**The mean nearest-neighbour distance and lattice parameter b of crystals of space group C222 that contain palladium**

Here we summarize PBEsol calculations in VASP of the mean nearest-neighbour distance and lattice parameter b for 18 crystals of space group C222 that contain palladium.

| crystal | mean nearest-neighbour distance (Å) | b (Å) |
|---|---|---|
| AuPdBi4Sb4 | 2.85 | 12.41 |
| PdPtPb8 | 2.87 | 12.12 |
| AuPdPb8 | 2.89 | 12.11 |
| In8AuPd | 2.77 | 12.07 |
| AuPdSn4Sb4 | 2.82 | 11.79 |
| K4AuPd3Pb4 | 2.92 | 11.62 |
| AuPdSn8 | 2.80 | 11.58 |
| CuPdSn8 | 2.76 | 11.55 |
| AgPdSn8 | 2.79 | 11.52 |
| PdPtSn8 | 2.79 | 11.48 |
| NiPdSn8 | 2.71 | 11.41 |
| In8CdPd | 2.77 | 11.25 |
| Na4AuPd3Pb4 | 2.88 | 10.33 |
| Sr2Au3PdGe4 | 2.72 | 10.20 |
| Sr2AuPd3Ge4 | 2.68 | 10.20 |
| Ca2AuPd3Si4 | 2.57 | 9.83 |
| AlPd2Ge | 2.54 | 8.38 |
| Pd2SiGe | 2.49 | 8.22 |

As a rule, the lattice parameter b is larger where the mean nearest-neighbour distance is larger, with some exceptions. One exception is Na4AuPd3Pb4, with a mean nearest-neighbour distance of 2.88 Å and a lattice parameter b of 10.33 Å, compared with In8AuPd, with a mean nearest-neighbour distance of 2.77 Å and a lattice parameter b of 12.07 Å. Its mean nearest-neighbour distance is larger, but its lattice parameter b is smaller. Along CuPdSn8 2.76 Å, AgPdSn8 2.79 Å, AuPdSn8 2.80 Å, where one element moves down its group and the rest stays the same, the mean nearest-neighbour distance goes up at every step.